Calculated minimum direct gap, density and mean nearest-neighbour distance of crystals that contain germanium

The table lists the minimum direct gap, density and mean nearest-neighbour distance of 13 crystals that contain germanium, calculated with PBEsol in GPAW.

```
crystal           structure  minimum direct gap (eV)  density (g/cm³)  mean nearest-neighbour distance (Å)
Si7Ge9                   Pm                    0.218            4.086                                2.390
Ge2BiSbS5                Cm                    0.230            5.093                                2.550
RbGeI3     cubic perovskite                    0.285            4.466                                3.168
Si4Ge3Sn               Pmm2                    0.329            4.101                                2.428
SiGe               P6_3/mmc                    0.623            3.908                                2.373
CsGeI2F                  Pm                    0.897            4.351                                2.669
TiGe3O8                P2/m                    1.279            5.603                                1.903
TiGe3O6              P4/mmm                    1.867            5.504                                2.029
HfSiGeN4                 Pm                    2.181            6.094                                1.828
Ge2SiN4                Imma                    2.306            5.759                                1.902
SiGeSnO6                 P1                    3.071            4.049                                1.715
SiGeO4                   Cc                    4.403            3.026                                1.650
LiGeBO4                 I-4                    4.857            3.598                                1.595
```

RbGeI3 had the largest mean nearest-neighbour distance, 3.168 Å, and LiGeBO4 the smallest, 1.595 Å. A larger minimum direct gap tended to go with a smaller mean nearest-neighbour distance. CsGeI2F and Si7Ge9 went against this. CsGeI2F had the larger minimum direct gap, 0.897 eV against 0.218 eV, but its mean nearest-neighbour distance, 2.669 Å, was larger than the 2.390 Å of Si7Ge9.